**Calculated formation energy and Fermi velocity of crystals that contain nickel**

We report the formation energy and Fermi velocity of 11 crystals that contain nickel. The values were obtained from PBE calculations in GPAW.

| crystal | structure | formation energy (eV/atom) | mean Fermi velocity (×10⁵ m/s) |
|---|---|---|---|
| Mg2Ni | antifluorite | 0.0437 | 7.50 |
| AlCdNiCu | F-43m | 0.0122 | 8.32 |
| NiRhRu | P3m1 | 0.0942 | 3.41 |
| MnFeNi2 | C2/m | 0.0768 | 2.18 |
| YNbZnNi | Pm | -0.0523 | 1.90 |
| NiCu2Ag | P-3m1 | 0.1277 | 5.07 |
| NiRhBiAs | P3m1 | -0.1445 | 5.02 |
| AlNiCuRu | F-43m | -0.1476 | 1.91 |
| NiSnAs2 | R3m | -0.0190 | 5.13 |
| AlCoNi | half-Heusler | 0.0790 | 1.71 |
| NiPdSiGe | Pmm2 | -0.3244 | 6.11 |

We find no clear link between the formation energy and the Fermi velocity in this set. Across the table, the formation energy spans from -0.3244 eV/atom for NiPdSiGe up to 0.1277 eV/atom for NiCu2Ag.